Computed mean nearest-neighbour distance, electron affinity, surface energy and ionisation energy across films with (100) faces

This table gathers calculated values of mean nearest-neighbour distance, electron affinity, surface energy and ionisation energy for 15 films with (100) faces. The calculations used r2SCAN and were run in the unnamed plane-wave code.

| crystal | crystal structure | film | mean nearest-neighbour distance (Å) | electron affinity (eV) | surface energy (J/m²) | ionisation energy (eV) |
|---|---|---|---|---|---|---|
| Ba2CdAs2(100) | Cmc2_1 | 9.1 Å | 2.87 | 2.60 | 0.784 | 3.4 |
| Zn5TeSe2S2(100) | Imm2 | 4.0 Å | 2.33 | 3.09 | 0.336 | 5.4 |
| MgZn4S5(100) | Imm2 | 7.6 Å | 2.29 | 3.20 | 0.560 | 6.4 |
| Sc4InN5(100) | C2/m | 18.4 Å | 2.15 | 3.28 | 3.439 | 3.3 |
| MgAg2GeTe4(100) | I-42m | 6.3 Å | 2.65 | 3.97 | 0.198 | 5.6 |
| Cd4HgTe4Se(100) | Imm2 | 9.1 Å | 2.72 | 3.97 | 0.239 | 5.6 |
| CuAsS(100) | Pnma | 11.3 Å | 2.25 | 4.12 | 0.462 | 4.4 |
| Si2Ge3C(100) | Imm2 | 3.6 Å | 1.99 | 4.20 | 0.904 | 5.2 |
| CaRuO3(100) | Pnma | 5.5 Å | 1.97 | 4.30 | 1.388 | 4.4 |
| In3AsP2(100) | Imm2 | 6.3 Å | 2.55 | 4.46 | 0.709 | 5.3 |
| GaInO3(100) | C2/m | 12.7 Å | 1.90 | 4.46 | 0.586 | 6.9 |
| CoSbS(100) | Pmn2_1 | 3.6 Å | 2.25 | 4.61 | 0.855 | 4.9 |
| WSiO4(100) | Cmmm | 6.4 Å | 1.82 | 4.74 | 1.213 | 5.0 |
| YAl4N5(100) | C2/m | 8.7 Å | 1.96 | 4.90 | 2.604 | 4.9 |
| SnO2(100) | rutile | 14.5 Å | 2.04 | 6.34 | 1.462 | 8.4 |

As a general tendency, the mean nearest-neighbour distance is smaller in crystals whose electron affinity is larger. The trend does not hold for In3AsP2(100) and Sc4InN5(100). Although In3AsP2(100) has the larger electron affinity (4.46 eV versus 3.28 eV), its mean nearest-neighbour distance of 2.55 Å is larger than the 2.15 Å of Sc4InN5(100). Another counterexample comes from SnO2(100) and GaInO3(100). Although SnO2(100) shows the larger electron affinity of the two, at 6.34 eV against 4.46 eV, its mean nearest-neighbour distance is larger, with 2.04 Å for SnO2(100) and 1.90 Å for GaInO3(100).